For 13 crystals of space group Cm, we worked out the formation energy and volume per atom. The method was PET-OMat-S+D3(BJ), and the program was UPET. The table shows the values. The column with the mean atomic mass needs no calculation. The formula is enough to find it.

| crystal | formation energy (eV/atom) | mean atomic mass (u) | volume per atom (Å³) |
|---|---|---|---|
| AlB5SbN5 | -0.840 | 23 | 13.3 |
| Ga4B3P7 | -0.266 | 38 | 16.0 |
| Al4B3P7 | -0.346 | 26 | 16.1 |
| In4B3P7 | -0.036 | 51 | 18.4 |
| WSeS | -0.751 | 98 | 18.8 |
| As4Se3S3 | -0.157 | 63 | 22.0 |
| Ga6Se5S | -0.582 | 70 | 24.0 |
| Cd5PbTeS5 | -0.554 | 88 | 27.5 |
| Cd5PbTeSeS4 | -0.533 | 92 | 28.0 |
| Cd5PbTeSe5 | -0.459 | 108 | 30.5 |
| AlIn4Sb3As2 | -0.093 | 100 | 31.1 |
| ZnCd6Te6S | -0.394 | 110 | 32.1 |
| BiSb5Te9 | -0.143 | 131 | 32.3 |

The highest formation energy belongs to In4B3P7, with -0.036 eV/atom. The lowest formation energy belongs to AlB5SbN5, with -0.840 eV/atom. We see no clear link between the volume per atom and the formation energy here.